# Results for crystals that contain indium: Debye temperature and mean nearest-neighbour distance

We calculated Debye temperature and mean nearest-neighbour distance for 12 crystals that contain indium. The runs used MACE-MPA-0 in MACE. Results are in the table. Note on the mass column: it is taken from the formula and was not calculated. Some of these crystals exist only on paper. Calculations like these do not show which ones can be made.

| crystal | structure | mean atomic mass (u) | elastic Debye temperature (K) | mean nearest-neighbour distance (Å) |
|---|---|---|---|---|
| Al3InN4 | P-43m | 31.5 | 688 | 1.95 |
| Sc4AlIn3N8 | Pm | 41.5 | 631 | 2.23 |
| AlInO3 | R-3 | 38.0 | 585 | 1.95 |
| ScIn2Cu3O6 | C2/m | 46.8 | 344 | 1.94 |
| GaIn2P3 | Cm | 65.4 | 311 | 2.48 |
| Ga2In4AsP5 | Cm | 69.0 | 295 | 2.47 |
| GaIn2As2P | Cm | 80.0 | 255 | 2.51 |
| In2Ni | I4/mcm | 96.1 | 254 | 2.74 |
| AlGa2In2SbAs4 | Cm | 81.8 | 249 | 2.54 |
| GaInCdS4 | P222 | 60.7 | 241 | 2.38 |
| AlIn2SbAs2 | P3m1 | 88.0 | 225 | 2.61 |
| LiInTeSe | P3m1 | 82.1 | 175 | 2.84 |

Al3InN4 has the highest Debye temperature in the table, at 688 K. LiInTeSe has the lowest, at 175 K. In most cases, a higher mean atomic mass goes with a lower Debye temperature. GaIn2As2P and GaInCdS4 do not fit. With 80.0 u against 60.7 u, GaIn2As2P has the higher mean atomic mass. Its Debye temperature, 255 K, is nonetheless higher than that of GaInCdS4, 241 K. For crystals that contain aluminium (5 of them), the average Debye temperature is 476 K. For the others it is 268 K.